## The change in volume per atom, distance to the site's neighbours and substitution energy of indium-doped crystals

The table lists the change in volume per atom, distance to the site's neighbours and substitution energy of 10 indium-doped crystals. All values were calculated with PET-OMat-S in UPET.

```
crystal   crystal structure                      defect  change in volume (%)  mean distance to neighbours (Å)  substitution energy (eV)
Co2NiS4              spinel  In-doped, cell of 28 atoms                 5.066                             2.44                     0.587
SiGeO4                  I-4  In-doped, cell of 30 atoms                 4.666                             2.05                     6.372
Mg3ZnO4               Pm-3m  In-doped, cell of 32 atoms                 4.379                             2.22                     2.232
Al3CuAg                P3m1  In-doped, cell of 30 atoms                 2.775                             2.91                     1.492
Si15Ge                 Amm2  In-doped, cell of 32 atoms                 2.086                             2.53                     1.312
Mg3Zn2O5               Immm  In-doped, cell of 50 atoms                 1.907                             2.20                     1.449
PtS                P4_2/mmc  In-doped, cell of 32 atoms                 1.742                             2.58                    −0.144
AlGa4As5                R3m  In-doped, cell of 30 atoms                 1.509                             2.63                     0.317
ZnCd2S3                P3m1  In-doped, cell of 24 atoms                 0.789                             2.53                     0.632
CdPtF6                  R-3  In-doped, cell of 32 atoms                −1.160                             2.15                    −0.529
```

Of all crystals in the table, In-doped Co2NiS4 has the largest change in volume per atom, at 5.066 %. The smallest change in volume per atom belongs to In-doped CdPtF6, at −1.160 %. As a tendency, the substitution energy is higher in crystals whose change in volume per atom is larger. This does not hold for every pair. The tendency fails for In-doped Co2NiS4 and In-doped Al3CuAg. Of the two, In-doped Co2NiS4 has the larger change in volume per atom, with 5.066 % against 2.775 %. But the substitution energy of In-doped Co2NiS4 is lower: 0.587 eV against 1.492 eV. Among the crystals, 3 contain oxygen. Their mean change in volume per atom is 3.651 %, against 1.830 % for the rest.

The pure elements serve as the source and sink of atoms. The defects themselves are neutral.